Table of electron affinity and minimum direct gap for films that contain cadmium

The table covers 15 films that contain cadmium. Each row gives the electron affinity and minimum direct gap as calculated with HSEsol in VASP. The crystal structures were relaxed with PBEsol beforehand, and these calculations use those geometries.

| crystal | crystal structure | film | electron affinity (eV) | minimum direct gap (eV) |
|---|---|---|---|---|
| Cd2HgSeS2(11-20) | P3m1 | 4.2 Å | 3.691 | 2.6 |
| Cd3Ge5Pb2N10(11-20) | – | 8 Å, Pb at the surface | 3.971 | 1.4 |
| V2CdO6(010) | C2/m | 7.1 Å | 4.450 | 3.6 |
| ZnCdTeSe(11-20) | P3m1 | 8.5 Å | 3.643 | 2.4 |
| HgCdTe2(100) | Pmn2_1 | 4.6 Å | 3.287 | 2.6 |
| Cd2Ge2BiAs3(110) | – | 8 Å, Bi at the surface | 3.979 | 1.2 |
| Cd2HgTe2Se(11-20) | P3m1 | 4.5 Å | 3.426 | 2.4 |
| Zn3CdO4(11-20) | P3m1 | 6.6 Å | 4.519 | 2.6 |
| CdO(11-20) | wurtzite | 3.6 Å | 4.481 | 2.6 |
| SrCd2As2(0001) | P-3m1 | 7.3 Å | 3.553 | 1.0 |
| Cd3TeSe2(11-20) | P3m1 | 8.8 Å | 4.014 | 2.1 |
| SrCdF4(11-20) | R-3m | 7.9 Å | 2.140 | 6.3 |
| ZnCdHgTe3(11-20) | P3m1 | 9.0 Å | 3.778 | 1.9 |
| CdPbTeSe(11-20) | R3m | 8.5 Å | 3.773 | 1.9 |
| CdGeAs2(110) | – | 8 Å, As at the surface | 4.288 | 1.4 |

The electron affinity does not follow the minimum direct gap in any clear way across these crystals. SrCdF4(11-20) has the largest minimum direct gap in the table at 6.3 eV, and SrCd2As2(0001) the smallest minimum direct gap at 1.0 eV.